## Crystals of space group Pm-3m that contain nitrogen: density of states near the Fermi level and formation energy

We calculate the density of states near the Fermi level and formation energy of 8 crystals of space group Pm-3m that contain nitrogen with r2SCAN, using the unnamed code, and collect the results in the table below.

```
crystal   DOS within 0.2 eV of the Fermi level (states/eV per atom)  formation energy (eV/atom)
HfIn3N4                                                        0.26                     −0.2655
NbSi3N4                                                        0.41                      0.2405
HfTa3CN3                                                       0.39                     −1.1527
Ti3InN4                                                        0.46                     −1.1984
Y3MgN                                                          1.01                     −0.8498
Ti3NbN4                                                        0.43                     −1.7354
Y3ZnN                                                          0.71                     −0.9450
Sc3AlN                                                         0.46                     −1.2207
```

Across the table, density of states near the Fermi level and formation energy vary without a clear pattern between them. The table places NbSi3N4 at one end of the formation energy range, with 0.2405 eV/atom, and Ti3NbN4 at the other, with −1.7354 eV/atom.